Minimum direct gap, mean nearest-neighbour distance and density in a set of crystals that contain magnesium

Here are 15 crystals that contain magnesium. The columns show minimum direct gap, mean nearest-neighbour distance and density. These are calculated values. The method is TM, and the program is VASP 6.6.1.

```
crystal    structure  minimum direct gap (eV)  mean nearest-neighbour distance (Å)  density (g/cm³)
MgTiGaIr       F-43m                     1.22                                2.679            9.374
MgWO4           P2/c                     3.38                                1.882            6.872
La2MgTiO6        R-3                     3.39                                2.060            6.108
MgHgSe2        P-4m2                     0.65                                2.601            5.773
MgZrN2          R-3m                     2.09                                2.237            5.235
MgTe       NiAs type                     2.44                                2.947            4.928
Mg3HgTe4       P-43m                     1.45                                2.785            4.858
Mg3ZnTe4       P-43m                     2.19                                2.699            4.235
Mg3Sb2         P-3m1                     1.32                                2.866            4.127
MgSiO3          Cmcm                     5.17                                1.850            4.090
Mg3BeTe4       P-43m                     2.59                                2.587            4.088
MgF2          rutile                     7.05                                1.970            3.207
CaMg3Se4          Cm                     2.70                                2.583            3.191
MgO         P4_2/mnm                     3.41                                1.952            2.709
MgS         wurtzite                     3.69                                2.438            2.094
```

The top value of the minimum direct gap belongs to MgF2: 7.05 eV. The bottom value belongs to MgHgSe2: 0.65 eV. There is an inverse trend here. Where the mean nearest-neighbour distance is larger, the minimum direct gap is mostly smaller. An exception is MgTe compared with MgHgSe2. Its mean nearest-neighbour distance is larger: 2.947 Å versus 2.601 Å. Its minimum direct gap is larger: 2.44 eV versus 0.65 eV. The mean nearest-neighbour distance of MgF2 is 1.970 Å. The mean nearest-neighbour distance of MgO is 1.952 Å, nearly the same. The minimum direct gap is 7.05 eV for MgF2 and 3.41 eV for MgO.